# Volume per atom and formation energy of crystals that contain sulfur

I calculated the volume per atom and formation energy of 18 crystals that contain sulfur with SevenNet-l3i5, running SevenNet 0.13.0, and set out the values in the table below.

```
crystal     structure  volume per atom (Å³)  formation energy (eV/atom)
CaSO4           F-43m                25.687                       -2.10
Hf2TeSO10      Pmc2_1                17.723                       -2.05
La2ScS3          Immm                22.737                       -2.03
Hf5SN5O            Cm                13.151                       -1.85
Ba2S3          I4_1md                29.949                       -1.64
Sr2ZrVS6        P-3m1                23.517                       -1.46
Zr2HfTiS8        C222                23.580                       -1.35
K4NbVAg2S8       F222                28.155                       -1.00
ZrSnS3            R3m                26.716                       -0.99
LiNbS3            R-3                20.192                       -0.98
ZrCrAgS4         P2/m                20.872                       -0.90
HfSnS4         I4_1/a                21.427                       -0.82
MgZn3S4         Pm-3m                17.087                       -0.73
Si2TeS3            C2                26.338                       -0.47
Fe2TeS3            Pm                15.493                       -0.37
Ni2SbPS2         P2_1                16.016                       -0.33
Tl3AsS3           R3m                29.176                       -0.32
Au2S3            Fdd2                22.184                        0.08
```

The volume per atom ranges from 13.151 Å³ for Hf5SN5O to 29.949 Å³ for Ba2S3. I have looked for a pattern linking volume per atom and formation energy in these data and found none that is clear.